Data on point defects in crystals that contain magnesium: maximum gap near the Fermi level and maximum atomic spin moment

All maximum gap near the Fermi level and maximum atomic spin moment values for the 9 point defects in crystals that contain magnesium below were calculated in VASP 6.6.1 at the HSEsol level. The geometries were taken from an earlier relaxation with PBEsol.

```
crystal   crystal structure                                                             defect  max. gap near the Fermi level (eV)  max. spin moment of an atom (μB)
MgCdTe2                P3m1                                         Bi-doped, cell of 36 atoms                                1.71                             0.033
Li6MgCl8              Fm-3m                         Cl vacancy (5-fold site), cell of 29 atoms                                4.12                             0.061
MgZnTe2               P-4m2                                         Au-doped, cell of 32 atoms                                1.65                             0.150
Lu2MgS4              spinel                                         Au-doped, cell of 28 atoms                                1.79                             0.248
MgTe               wurtzite                                         Sb-doped, cell of 36 atoms                                2.11                             0.289
MgO               rock salt                                          P-doped, cell of 32 atoms                                3.89                             0.326
MgSiN2                  R3m                                                            12.5% C                                0.33                             0.395
MgZnO2                 R-3m  N-doped, −3% biaxial strain in the (0001) plane, cell of 28 atoms                                2.85                             0.458
Mg2TiO4              spinel                                                           3.12% Cl                                3.57                             0.614
```

The values give no clear sign that the maximum gap near the Fermi level depends on the maximum atomic spin moment here. Taken separately, the 3 crystals that contain oxygen average 3.44 eV in maximum gap near the Fermi level, and the rest average 1.95 eV. At one end of the range stands the Cl vacancy in Li6MgCl8, whose maximum gap near the Fermi level of 4.12 eV is the largest in the table, and at the other end MgSiN2 with 12.5% C, with 0.33 eV.